**Crystals of space group P4mm: elastic constant C11 and minimum optical phonon frequency**

Here we have 12 crystals of space group P4mm, and for each one the table lists the elastic constant C11 and minimum optical phonon frequency, which we calculated with PET-OMat-S in UPET.

| crystal | C11 (GPa) | min. optical phonon at Γ (cm⁻¹) |
|---|---|---|
| Ta3V3N4 | 476 | 40.7 |
| IrRuSiGe | 385 | 49.5 |
| Cu2GeAsP | 84 | 54.4 |
| ZrInNiAu | 121 | 59.3 |
| NbRuMo2O10 | 214 | 90.8 |
| LaCeCo2Si2 | 152 | 103.9 |
| TaNbW2 | 346 | 111.9 |
| TaMoSi3Ge | 290 | 137.5 |
| CrInCuRu | 129 | 138.2 |
| TiAlCoRh | 239 | 148.8 |
| TiVMnFe | 392 | 155.0 |
| AlCoCuRu | 192 | 168.6 |

For minimum optical phonon frequency, the two ends are AlCoCuRu at 168.6 cm⁻¹ and Ta3V3N4 at 40.7 cm⁻¹. If you try to match elastic constant C11 against minimum optical phonon frequency, nothing systematic comes out here.